### Computed maximum zone-centre phonon frequency without LO shift, density and longitudinal speed of sound of selected crystals that contain thallium

The table lists the maximum zone-centre phonon frequency without LO shift, density and longitudinal speed of sound of 12 crystals that contain thallium, calculated with MACE-MPA-0 in MACE.

| crystal | max. phonon at Γ, no LO shift (cm⁻¹) | density (g/cm³) | longitudinal speed of sound (km/s) |
|---|---|---|---|
| GdZnTl (P6_3/mmc) | 164.44 | 10.06 | 3.273 |
| MgTl2N2 (R-3m) | 448.42 | 9.52 | 3.630 |
| TlAgTe (P4/nmm) | 97.55 | 8.09 | 1.946 |
| Ba2TlRuO6 (Fm-3m) | 627.48 | 7.39 | 4.834 |
| DyTlTeSe (R3m) | 141.02 | 7.32 | 2.833 |
| TlCuSe2 (P-4m2) | 163.94 | 6.63 | 2.931 |
| TlAgSe2 (P3m1) | 154.04 | 6.45 | 2.738 |
| LaTlTe2 (R-3m) | 122.12 | 6.38 | 2.792 |
| TlCdSbS (R3m) | 206.51 | 6.02 | 3.036 |
| Tl2CuAgS4 (I-4) | 263.96 | 5.99 | 3.330 |
| GaTlP2 (R3m) | 339.83 | 5.77 | 4.120 |
| Cs4TlCl5 (I4) | 120.06 | 3.58 | 2.333 |

The longitudinal speed of sound ranges from 1.946 km/s for TlAgTe to 4.834 km/s for Ba2TlRuO6. Across the table, longitudinal speed of sound and maximum zone-centre phonon frequency without LO shift tend to increase together: crystals with a higher longitudinal speed of sound mostly have a higher maximum zone-centre phonon frequency without LO shift. GdZnTl and TlCdSbS depart from this tendency. GdZnTl has the higher longitudinal speed of sound (3.273 km/s against 3.036 km/s), yet its maximum zone-centre phonon frequency without LO shift (164.44 cm⁻¹) is lower than that of TlCdSbS (206.51 cm⁻¹). The mean longitudinal speed of sound is 2.524 km/s among the 3 crystals that contain tellurium and 3.358 km/s among the remainder. Calculations of this kind do not establish whether all of these crystals can be made, and some of them exist only on paper.